**Change in volume per atom, maximum gap near the Fermi level and distance to the site's neighbours of tin-doped crystals, calculated values**

For this sheet I ran PBEsol calculations in the unnamed plane-wave code on 10 tin-doped crystals. The table gives the resulting change in volume per atom, maximum gap near the Fermi level and distance to the site's neighbours.

```
crystal     crystal structure                                                              defect  change in volume (%)  max. gap near the Fermi level (eV)  mean distance to neighbours (Å)
Al3In4Sb7                  Cm                                          Sn-doped, cell of 42 atoms                -0.027                                0.24                             2.75
In2O3                    Ia-3                                          Sn-doped, cell of 40 atoms                 0.585                                0.91                             2.10
Al3In2As5                Imm2                                          Sn-doped, cell of 30 atoms                 0.765                                0.51                             2.66
Li3P                 P6_3/mmc  Sn-doped, +2% biaxial strain in the (0001) plane, cell of 72 atoms                 0.881                                0.40                             2.78
PtN2                     Pa-3                                          Sn-doped, cell of 24 atoms                 2.394                                1.29                             2.16
MnNiF6                    R-3                                          Sn-doped, cell of 32 atoms                 3.167                                0.89                             1.97
GeO2                 P4_12_12                                          Sn-doped, cell of 24 atoms                 3.423                                3.05                             1.95
Ga3InCu4O8               P2/m                                          Sn-doped, cell of 32 atoms                 3.932                                0.25                             2.12
LiAlO2               P4_12_12                                          Sn-doped, cell of 32 atoms                 4.344                                2.87                             2.06
Ba2SiO4                  Pnma                                          Sn-doped, cell of 28 atoms                 5.181                                3.50                             1.95
```

- Although Sn-doped MnNiF6 and Sn-doped GeO2 have nearly equal distances to the site's neighbours, 1.97 Å and 1.95 Å, their maximum gaps near the Fermi level of 0.89 eV and 3.05 eV are clearly different.
- Crystals with a larger distance to the site's neighbours mostly have a smaller maximum gap near the Fermi level.
- Not every pair follows this. For Sn-doped Al3In2As5 the distance to the site's neighbours is 2.66 Å and for Sn-doped Ga3InCu4O8 it is 2.12 Å, so Sn-doped Al3In2As5 has the larger distance to the site's neighbours, yet the maximum gap near the Fermi level of Sn-doped Al3In2As5, 0.51 eV, is larger than that of Sn-doped Ga3InCu4O8, 0.25 eV.
- A further exception is Sn-doped PtN2 against Sn-doped MnNiF6: Sn-doped PtN2 has the larger distance to the site's neighbours (2.16 Å versus 1.97 Å), but its maximum gap near the Fermi level is larger, at 1.29 eV compared with 0.89 eV.
- The mean distance to the site's neighbours is 2.04 Å among the 5 crystals that contain oxygen and 2.46 Å among the others.